Properties of films with (100) faces: surface energy and mean nearest-neighbour distance

The table below lists the surface energy and mean nearest-neighbour distance of 12 films with (100) faces, calculated with PET-OMat-S in UPET.

```
crystal	crystal structure	film	surface energy (J/m²)	mean nearest-neighbour distance (Å)
TiGe2(100)	Fddd	3.7 Å	1.336	2.5455
HfTi(100)	C2	6.6 Å	1.839	2.8695
NiPd(100)	Pmmn	9.4 Å	1.776	2.4912
ZnSiN2(100)	Pna2_1	10.6 Å	1.847	1.7747
Ga3As2N(100)	I-4m2	3.8 Å	0.350	2.1667
YCrO3(100)	Pnma	8.3 Å	1.491	2.0193
ZrHfC(100)	Pmn2_1	10.0 Å	2.289	2.2141
Mn2Al5(100)	P4/mbm	4.4 Å	1.581	2.5224
NiIr2Si6(100)	Immm	3.9 Å	1.295	2.3388
Ga2O3(100)	C2/m	17.9 Å	0.449	1.8878
Zn5Se2S3(100)	C2	13.0 Å	0.718	2.3222
Si3Ge2C(100)	I-4m2	7.2 Å	0.964	2.1547
```

Among these crystals, HfTi(100) shows the largest mean nearest-neighbour distance (2.8695 Å), while ZnSiN2(100) shows the smallest (1.7747 Å). For the crystals listed, the mean nearest-neighbour distance varies without any clear dependence on the surface energy. Although the surface energy of HfTi(100) (1.839 J/m²) is close to that of ZnSiN2(100) (1.847 J/m²), the two crystals differ markedly in mean nearest-neighbour distance, with 2.8695 Å and 1.7747 Å.